**Computed band gaps for crystals that contain thallium**

Here are 10 crystals that contain thallium. We calculated their band gaps with PBEsol, using Elk 10.4.9. Structures first, then these numbers. The structures were relaxed with PBE. The mean atomic mass isn't a calculated result. It follows straight from the formula.

| crystal | band gap (eV) | mean atomic mass (u) |
|---|---|---|
| CsTlBrCl (P4mm) | 2.894 | 113 |
| NaTl (Fd-3m) | 0.000 | 114 |
| Tl2SiF6 (Fm-3m) | 4.909 | 61 |
| CsTlHBr (P4mm) | 1.699 | 105 |
| TlNi2S2 (I4/mmm) | 0.000 | 77 |
| Li2AlTl (Heusler) | 0.000 | 61 |
| TlCu2S2 (I4/mmm) | 0.000 | 79 |
| TlAuO2 (R-3m) | 0.000 | 108 |
| NaTlO2 (R-3m) | 0.558 | 65 |
| CsTlIBr (P4/mmm) | 2.749 | 136 |

CsTlBrCl and NaTl have nearly equal mean atomic masses, 113 u and 114 u. Their band gaps differ clearly, 2.894 eV and 0.000 eV. In this set of crystals, the mean atomic mass and the band gap don't show a clear connection. Now group them. Crystals that contain bromine: 3 of them, mean band gap 2.447 eV. All the others: mean band gap 0.781 eV.